# Maximum zone-centre phonon frequency without LO shift, bulk modulus and shear modulus across crystals that contain zinc

Below are calculated values of the maximum zone-centre phonon frequency without LO shift, bulk modulus and shear modulus for 8 crystals that contain zinc. The method throughout was MACE-MPA-0+D3(BJ), run in MACE.

| crystal | structure | max. phonon at Γ, no LO shift (cm⁻¹) | bulk modulus (GPa) | shear modulus (GPa) |
|---|---|---|---|---|
| Zn2CdTe3 | Cmc2_1 | 182 | 49 | 17.09 |
| Mg3ZnSi4As8 | P1 | 392 | 70 | 22.76 |
| Na2ZnSnO4 | C222_1 | 646 | 53 | 14.22 |
| Zn2GePb2O8 | C2/m | 596 | 64 | 30.75 |
| MgZnCd2Se4 | Cm | 277 | 49 | 15.03 |
| Mg4Zn3O7 | Imm2 | 573 | 170 | 93.94 |
| MgZnCdO3 | Cmc2_1 | 575 | 112 | 28.96 |
| MnZnPCl | R3m | 352 | 31 | 15.79 |

The shear modulus is highest for Mg4Zn3O7 (93.94 GPa) and lowest for Na2ZnSnO4 (14.22 GPa). On the whole, crystals with a higher shear modulus also have a higher bulk modulus. The tendency is not without exceptions. It does not hold for MnZnPCl against Na2ZnSnO4: shear modulus 15.79 GPa against 14.22 GPa, but bulk modulus 31 GPa against 53 GPa, so the bulk modulus of MnZnPCl is lower. Of the crystals listed, 4 contain oxygen. Their mean shear modulus is 41.97 GPa, whilst the others come to 17.67 GPa.